The table below gives the maximum atomic spin moments of 8 crystals that contain nickel, calculated with WC in FLEUR. The structures used here had already been relaxed with another method, PBE. One column is not a result of the calculations at all: the mean atomic mass is given by the formula.

| crystal | max. spin moment of an atom (μB) | mean atomic mass (u) |
|---|---|---|
| Fe13Ni3 (P4/mmm) | 2.624 | 56.4 |
| Mn2CoNi (Pmmm) | 2.366 | 56.9 |
| Fe7Co6Ni (P2/m) | 2.807 | 57.4 |
| Co10NiCu (P3m1) | 1.718 | 59.3 |
| Co10NiAg (P3m1) | 1.753 | 63.0 |
| MnFe2Co2NiPdPt (R3m) | 3.270 | 80.6 |
| Ni3Pd5 (Cmm2) | 0.927 | 88.5 |
| Fe2Ni2PdPt3 (Pmm2) | 3.150 | 115.1 |

The maximum atomic spin moment runs from 0.927 μB for Ni3Pd5 up to 3.270 μB for MnFe2Co2NiPdPt. Knowing the mean atomic mass of a crystal here tells you little about its maximum atomic spin moment. If we split the table, the 4 crystals that contain iron average 2.963 μB in maximum atomic spin moment, and the rest average 1.691 μB.